For this table we calculated the defect formation energy and maximum gap near the Fermi level of 9 silicon vacancies, using PBE as implemented in ABINIT.

\begin{tabular}{lrrrr}
\hline
crystal & crystal structure & defect & defect formation energy (eV) & max. gap near the Fermi level (eV) \\
\hline
SiC & P6\_3mc & Si vacancy (site 1 of 3), cell of 47 atoms & 6.8 & 0.5 \\
Ge2SiN4 & Cc & Si vacancy, cell of 27 atoms & 9.6 & 1.3 \\
Si5SnC6 & P31m & Si vacancy (site 1 of 2), cell of 35 atoms & 7.8 & 1.5 \\
Si3Ge3N8 & Imm2 & Si vacancy (4-fold site), cell of 27 atoms & 8.6 & 1.7 \\
Si2GeN4 & Pm & Si vacancy (site 1 of 4), cell of 27 atoms & 11.1 & 2.6 \\
Si3Ge2O10 & Imm2 & Si vacancy (site 1 of 2), cell of 29 atoms & 12.0 & 3.0 \\
Si3N4 & I-43d & Si vacancy, cell of 27 atoms & 7.8 & 3.3 \\
ZrHfSi2O8 & I-4m2 & Si vacancy (site 2 of 2), cell of 35 atoms & 14.7 & 3.7 \\
SiO2 & P3\_121 & Si vacancy, cell of 26 atoms & 16.0 & 4.1 \\
\hline
\end{tabular}

On the whole, defect formation energy and maximum gap near the Fermi level rise together here: a higher defect formation energy usually comes with a larger maximum gap near the Fermi level. An example that goes the other way: the defect formation energy of the Si vacancy in Ge2SiN4 (9.6 eV) is higher than that of the Si vacancy in Si3N4 (7.8 eV), and still the Si vacancy in Ge2SiN4 has a smaller maximum gap near the Fermi level, 1.3 eV compared with 3.3 eV. The largest maximum gap near the Fermi level in this set belongs to the Si vacancy in SiO2 (4.1 eV). The smallest belongs to the Si vacancy in SiC (0.5 eV).

All defects here carry no charge. Their energies refer to atoms exchanged with the pure elements.